I calculated the surface energy, ionisation energy, minimum direct gap and electron affinity for 6 films that contain nitrogen with PW91, using SIESTA, and put the results in the table below.

<table>
<tr><th>crystal</th><th>crystal structure</th><th>film</th><th>surface energy (J/m²)</th><th>ionisation energy (eV)</th><th>minimum direct gap (eV)</th><th>electron affinity (eV)</th></tr>
<tr><td>Li2HfN2(10-11)</td><td>P-3m1</td><td>10.0 Å</td><td>2.27</td><td>3.1</td><td>1.3</td><td>2.011</td></tr>
<tr><td>LaCuNCl(11-20)</td><td>R3m</td><td>8.0 Å</td><td>0.58</td><td>3.4</td><td>2.0</td><td>1.535</td></tr>
<tr><td>Li2SnN2(10-11)</td><td>P-3m1</td><td>10.1 Å</td><td>0.82</td><td>3.8</td><td>1.3</td><td>2.663</td></tr>
<tr><td>Al2PN(11-20)</td><td>R3m</td><td>8.6 Å</td><td>0.53</td><td>4.9</td><td>1.0</td><td>4.138</td></tr>
<tr><td>LaVN2F2(110)</td><td>Imma</td><td>5.3 Å</td><td>0.60</td><td>5.2</td><td>1.6</td><td>3.597</td></tr>
<tr><td>In2PN(11-20)</td><td>P3m1</td><td>3.9 Å</td><td>0.40</td><td>5.4</td><td>1.8</td><td>3.725</td></tr>
</table>

Going up in ionisation energy, the surface energy mostly goes down: a higher ionisation energy tends to come with a lower surface energy. Li2SnN2(10-11) doesn't fit that tendency. Its ionisation energy is higher than that of LaCuNCl(11-20) (3.8 eV against 3.4 eV), yet its surface energy is higher (0.82 J/m² against 0.58 J/m²). Of all the crystals listed, Li2HfN2(10-11) has the highest surface energy and In2PN(11-20) the lowest surface energy: 2.27 J/m² and 0.40 J/m², respectively.